**Volume per atom and density for crystals of space group Pm-3m, as calculated**

For 13 crystals of space group Pm-3m, the table gives the volume per atom and density. These are calculated values, obtained with PBE in GPAW. Note the difference in origin: the mean atomic mass follows from the formula, while the other values were calculated.

| crystal | mean atomic mass (u) | volume per atom (Å³) | density (g/cm³) |
|---|---|---|---|
| CaMg3F8 | 22 | 11.3 | 3.25 |
| LiNi3C | 39 | 10.6 | 6.10 |
| Zr3TiC4 | 46 | 12.4 | 6.20 |
| Sc3SnB | 53 | 20.1 | 4.37 |
| Nb4CN3 | 53 | 10.9 | 8.14 |
| Ti3InC | 54 | 15.3 | 5.87 |
| Fe3RhN | 57 | 11.5 | 8.25 |
| Mn3InC | 58 | 12.3 | 7.89 |
| Zr3HfC4 | 63 | 12.9 | 8.05 |
| Ca3TlN | 68 | 24.3 | 4.63 |
| Ti3TlC | 72 | 15.4 | 7.75 |
| Cd3SiO | 76 | 19.4 | 6.54 |
| BaCd3Se4 | 99 | 27.8 | 5.91 |

If we compare two crystals, the one with the higher mean atomic mass will in most cases also have the larger volume per atom. One exception: Zr3HfC4 has a higher mean atomic mass than Sc3SnB (63 u against 53 u), while its volume per atom is smaller (12.9 Å³ against 20.1 Å³). The volume per atom is largest for BaCd3Se4, at 27.8 Å³, and smallest for LiNi3C, at 10.6 Å³. The 7 crystals that contain carbon have a mean volume per atom of 12.8 Å³, the others one of 19.1 Å³.